The following table gives calculated values of band gap and mean nearest-neighbour distance for 7 sheets that contain bromine. All calculations used rev-vdW-DF2 and were run in CP2K 2026.2.

| crystal | form | band gap (eV) | mean nearest-neighbour distance (Å) |
|---|---|---|---|
| NiSBr | single layer | 0.000 | 2.311 |
| Mg3Br4Cl2 | single layer | 4.927 | 2.617 |
| SbSBr | single layer | 0.729 | 2.806 |
| BiSBr | single layer | 1.602 | 2.873 |
| ZrBr | 2 layers | 0.000 | 2.788 |
| WAsBr | 2 layers | 0.000 | 2.612 |
| InBrO | 2 layers | 1.990 | 2.346 |

Knowing the mean nearest-neighbour distance of a crystal in this table says little about its band gap.